# Ionisation energy, electron affinity and minimum direct gap for a set of sheets that contain hydrogen

The data set covers 6 sheets that contain hydrogen. For each of them it gives the ionisation energy, electron affinity and minimum direct gap, calculated with LDA using Quantum ESPRESSO. Before these calculations, the crystal structures had been relaxed with r2SCAN+D3(BJ).

| crystal | form | ionisation energy (eV) | electron affinity (eV) | minimum direct gap (eV) |
|---|---|---|---|---|
| AlHO2 | single layer | 5.9 | 1.5 | 4.31 |
| ScHO2 | single layer | 5.4 | 1.3 | 4.10 |
| SiH | single layer | 5.2 | 3.2 | 2.33 |
| LiHO | 5 layers | 5.1 | 1.2 | 3.92 |
| CdH2O2 | 4 layers | 4.4 | 2.8 | 1.74 |
| ZnCdH4O4 | 2 layers | 4.2 | 2.2 | 2.09 |

On the whole, ionisation energy follows minimum direct gap: where the minimum direct gap is larger, the ionisation energy tends to be higher. Not every pair follows this. LiHO has a larger minimum direct gap than SiH, 3.92 eV against 2.33 eV, yet its ionisation energy is lower: 5.1 eV against 5.2 eV. At the top end of the minimum direct gap range stands AlHO2 with 4.31 eV. The bottom end is CdH2O2 with 1.74 eV.